# Calculated distance to the site's neighbours and change in volume per atom for point defects in crystals that contain phosphorus

Using tblite with GFN1-xTB, the distance to the site's neighbours and change in volume per atom of 10 point defects in crystals that contain phosphorus were calculated, and they are listed in the following table.

| crystal | crystal structure | defect | mean distance to neighbours (Å) | change in volume (%) |
|---|---|---|---|---|
| In3AsP2 | P3m1 | Sb-doped, cell of 24 atoms | 2.7819 | 1.807 |
| GaInAsP | P3m1 | Pb-doped, cell of 32 atoms | 2.6885 | 1.628 |
| In5As2P3 | Imm2 | Pb-doped, cell of 30 atoms | 2.6622 | 1.392 |
| Al2AsP | P-4m2 | 25% Te | 2.6543 | 6.124 |
| Al3As2P | I-4m2 | Ge-doped, cell of 30 atoms | 2.5772 | 1.176 |
| AlIn5P6 | P-4m2 | Zn-doped, cell of 48 atoms | 2.5445 | 0.853 |
| Al2Ga2AsP3 | Fmm2 | Ge-doped, cell of 32 atoms | 2.5388 | 1.047 |
| GaAlP2 | Cm | 25% Zn | 2.5209 | 1.013 |
| In6AsP5 | C222 | Zn-doped, cell of 24 atoms | 2.5195 | −0.582 |
| Al5GaP6 | Pm | As-doped, cell of 24 atoms | 2.4508 | −0.127 |

The change in volume per atom of Al2AsP with 25% Te, 6.124 %, is the largest value in the table, and that of Zn-doped In6AsP5, −0.582 %, is the smallest. As a tendency, the distance to the site's neighbours increases with the change in volume per atom, so crystals with a larger change in volume per atom mostly show a larger distance to the site's neighbours. Al2AsP with 25% Te and Pb-doped GaInAsP break the pattern. The change in volume per atom is 6.124 % for Al2AsP with 25% Te and 1.628 % for Pb-doped GaInAsP, yet the distance to the site's neighbours of Al2AsP with 25% Te, 2.6543 Å, is smaller than the 2.6885 Å of Pb-doped GaInAsP.